The table lists the calculated work function and mean nearest-neighbour distance of 16 films that contain magnesium. All values were obtained with PBE in Quantum ESPRESSO 7.5.

```
crystal          crystal structure                     film  work function (eV)  mean nearest-neighbour distance (Å)
Mg2ScAu(0001)                    –   8 Å, Sc at the surface                 2.5                                2.823
CaMg2BiN(11-20)                  –   10 Å, N at the surface                 2.7                                2.336
KMg2(110)                        –  11 Å, Mg at the surface                 3.1                                3.710
Ca6Mg4N5(11-20)                  –   9 Å, Mg at the surface                 3.2                                2.161
Mg3Au(0001)               P6_3/mmc                   17.2 Å                 3.3                                2.767
Mg2Pb(111)            antifluorite                   15.9 Å                 3.3                                2.951
Mg2MnAu(0001)                    –   8 Å, Mn at the surface                 3.7                                2.713
LiMg2(0001)               P6_3/mmc                    7.6 Å                 3.8                                3.102
MgHg2(100)                  I4/mmm                    3.9 Å                 3.8                                2.953
Mg2MnB6(001)                  C2/m                    6.2 Å                 3.8                                1.883
MgPb3(11-20)                 P-6m2                    5.3 Å                 3.9                                3.179
MgRh(110)                CsCl type                    4.4 Å                 3.9                                2.657
MgTiCu2(110)                P4/mmm                    8.8 Å                 4.0                                2.571
MgCd(110)                     Pmma                    5.5 Å                 4.1                                2.963
MgSnBi2(11-20)                 R3m                    7.3 Å                 4.5                                2.915
Mg3Zn2O5(100)                 C2/m                   13.1 Å                 5.1                                2.032
```

With 5.1 eV, Mg3Zn2O5(100) has the largest work function of all crystals in the table, whereas the work function of Mg2ScAu(0001) is smallest, at 2.5 eV. For the crystals in the table, the mean nearest-neighbour distance gives no clear indication of the work function. For Mg2Pb(111) and MgSnBi2(11-20), nearly identical mean nearest-neighbour distances (2.951 Å vs 2.915 Å) are accompanied by distinctly different work functions (3.3 eV vs 4.5 eV).